The following table gathers calculated values of the lattice parameter b, formation energy and band gap for 9 crystals of space group Pm that contain nitrogen. All of them come from HSE06 calculations carried out in the unnamed code.

\begin{tabular}{lrrr}
\hline
crystal & b (Å) & formation energy (eV/atom) & band gap (eV) \\
\hline
Ta2VCN2 & 2.83 & -0.85 & 0.0 \\
Si2Ge3SnN8 & 3.07 & -0.33 & 3.8 \\
Si3Ge2SnN8 & 3.04 & -0.48 & 4.1 \\
SiGe4SnN8 & 3.10 & -0.13 & 3.4 \\
Ge5SnN8 & 3.13 & 0.02 & 3.1 \\
Ta2WCN2 & 2.88 & -0.71 & 0.0 \\
Ta2RuCN2 & 2.93 & -0.27 & 0.0 \\
Si5SnN8 & 2.98 & -0.84 & 4.6 \\
Ta2NbCN2 & 2.92 & -0.99 & 0.0 \\
\hline
\end{tabular}

In this set, no crystal exceeds Ge5SnN8 in lattice parameter b (3.13 Å), and none falls below Ta2VCN2 (2.83 Å). There is a general tendency for the formation energy to be higher where the lattice parameter b is larger.

The tendency breaks down for Si3Ge2SnN8 and Ta2RuCN2: Si3Ge2SnN8 has the larger lattice parameter b of the two (3.04 Å against 2.93 Å), yet its formation energy (-0.48 eV/atom) is lower than that of Ta2RuCN2 (-0.27 eV/atom). With a lattice parameter b of 2.93 Å for Ta2RuCN2 and 2.92 Å for Ta2NbCN2, the two crystals are close in this respect, but their formation energy values of -0.27 eV/atom and -0.99 eV/atom are clearly apart.